# Crystals that contain indium, calculated formation energy and volume per atom

The following table contains calculated formation energy and volume per atom for 10 crystals that contain indium. The calculations used PBEsol as implemented in GPAW.

```
crystal,structure,formation energy (eV/atom),volume per atom (Å³)
Cs2LiInCl6,P4/mmm,-1.6705,27.89
Ti2InC,P6_3/mmc,-0.7601,14.64
AlInPt,half-Heusler,-0.5986,19.41
AlIn2N3,P3m1,-0.3945,13.75
AlGaIn2As4,P-4m2,-0.2713,25.39
Ga3In2As5,Imm2,-0.2543,24.95
Li4InGe,P-6m2,-0.2436,16.86
InSn,NiAs type,0.0726,27.97
In2CS,P3m1,0.2438,20.47
InSiPb,P6_3/mmc,0.3279,23.66
```

Among the crystals listed, the formation energy gives no clear indication of the volume per atom. The formation energy ranges from -1.6705 eV/atom for Cs2LiInCl6 to 0.3279 eV/atom for InSiPb.